For 9 films that contain selenium, the table gives the surface energy, minimum direct gap and ionisation energy, as calculated with PBE in VASP 6.6.1.

| crystal | crystal structure | film | surface energy (J/m²) | minimum direct gap (eV) | ionisation energy (eV) |
|---|---|---|---|---|---|
| GaInSe3(11-20) | R3c | 10.2 Å | 0.15 | 0.577 | 5.867 |
| Sn2Sb2Se5(010) | Cm | 8.9 Å | 0.18 | 0.326 | 4.671 |
| Ge2Sn2Te3Se(010) | Cm | 8.6 Å | 0.19 | 0.702 | 4.615 |
| Cd5Te4Se(11-20) | R3m | 9.2 Å | 0.19 | 1.331 | 5.389 |
| ZnCdTeSe(11-20) | R3m | 19.7 Å | 0.25 | 1.018 | 5.398 |
| Mg4Te3Se(010) | Cm | 4.5 Å | 0.26 | 2.943 | 5.994 |
| MgCd2Se3(10-10) | P6_3mc | 7.5 Å | 0.28 | 1.615 | 5.826 |
| Li3PSe4(100) | I-42m | 8.9 Å | 0.36 | 1.268 | 5.405 |
| GeSe2(110) | I-42d | 8.5 Å | 0.39 | 1.517 | 6.105 |

The surface energy is highest for GeSe2(110) (0.39 J/m²) and lowest for GaInSe3(11-20) (0.15 J/m²). In most cases, the crystal with the larger minimum direct gap also has the higher surface energy. An exception: the minimum direct gap of Mg4Te3Se(010) is larger than that of Li3PSe4(100) (2.943 eV against 1.268 eV), but its surface energy is lower (0.26 J/m² against 0.36 J/m²).